The table below lists the outward shift of the neighbours and maximum shift of a host atom of 9 point defects in crystals that contain carbon. All values were calculated with GFN1-xTB in tblite.

| crystal | crystal structure | defect | mean outward shift of neighbours (Å) | max. shift of a host atom (Å) |
|---|---|---|---|---|
| VC | rock salt | V vacancy, cell of 31 atoms | 0.0 | 0.03 |
| SiGe4C5 | Cm | C vacancy (site 2 of 5), cell of 29 atoms | -0.2 | 0.70 |
| Ti8CN3 | P-4m2 | Ti vacancy (site 3 of 4), cell of 23 atoms | 0.0 | 0.10 |
| Si10SnC | Cm | Si vacancy (site 7 of 10), cell of 23 atoms | -0.4 | 1.07 |
| Ti3CN2 | P-3m1 | Ti vacancy (next to 3 C and 3 N), cell of 23 atoms | 0.1 | 0.09 |
| Ti2CN | P-3m1 | N vacancy (site 2 of 2), cell of 47 atoms | 0.0 | 0.04 |
| Si5PbC6 | P3m1 | Pb-on-Si antisite (site 5 of 5), cell of 36 atoms | 0.3 | 0.34 |
| Si3Ge3SnC | R3m | Ge vacancy (site 1 of 3), cell of 31 atoms | -0.4 | 0.48 |
| Si7Sn2C | Cm | Sn vacancy (site 2 of 2), cell of 29 atoms | -0.7 | 1.37 |

When the crystals are compared, those with a larger outward shift of the neighbours usually show a smaller maximum shift of a host atom, though there may be exceptions. The Pb-on-Si antisite in Si5PbC6 and the V vacancy in VC go against this tendency. The Pb-on-Si antisite in Si5PbC6 has the larger outward shift of the neighbours of the two (0.3 Å against 0.0 Å), but its maximum shift of a host atom (0.34 Å) is larger than that of the V vacancy in VC (0.03 Å). If the table is split, the 3 crystals that contain tin give a mean maximum shift of a host atom of 0.97 Å, and the remaining crystals give 0.22 Å. Looking at the maximum shift of a host atom, the two ends of the range are the Sn vacancy in Si7Sn2C with 1.37 Å and the V vacancy in VC with 0.03 Å.